### Point defects in crystals that contain selenium compared by outward shift of the neighbours and defect formation energy

Here are 10 point defects in crystals that contain selenium, with their outward shift of the neighbours and defect formation energy as calculated with PBEsol using VASP 6.6.1.

| crystal | crystal structure | defect | mean outward shift of neighbours (Å) | defect formation energy (eV) |
|---|---|---|---|---|
| Cd2SeS | P3m1 | Se vacancy (site 3 of 3), cell of 35 atoms | -0.5 | 2.62 |
| Zn6TeSe3S2 | P3m1 | Zn vacancy (site 5 of 6), cell of 35 atoms | -0.2 | 1.55 |
| Zn2SeS | R3m | Se vacancy, cell of 27 atoms | -0.3 | 3.10 |
| CdPbTeSe | R3m | Te vacancy, +3% biaxial strain in the (0001) plane, cell of 27 atoms | -0.1 | 1.77 |
| Sb2Se3 | – | Se vacancy (3-fold site), sheet, cell of 34 atoms | -0.1 | 1.31 |
| ZnSe2 | Pa-3 | Se-on-Zn antisite, cell of 24 atoms | 0.1 | 3.50 |
| CdSnTeSe | R3m | Sn vacancy, cell of 27 atoms | 0.0 | 0.64 |
| Cd4TeSeS2 | Amm2 | Cd-on-Te antisite, cell of 32 atoms | -0.1 | 2.71 |
| ZnCdSeS | R3m | Zn vacancy, cell of 27 atoms | -0.1 | 3.64 |
| Zn3Hg2SeS4 | R3m | S vacancy (site 2 of 4), cell of 29 atoms | -0.4 | 1.31 |

As for defect formation energy and outward shift of the neighbours, the table gives no sign that one tracks the other. Among the 6 crystals that contain sulfur, the mean outward shift of the neighbours is -0.3 Å. For all the others it is 0.0 Å.

The defects are taken as neutral, with energies for atoms exchanged with the pure elements.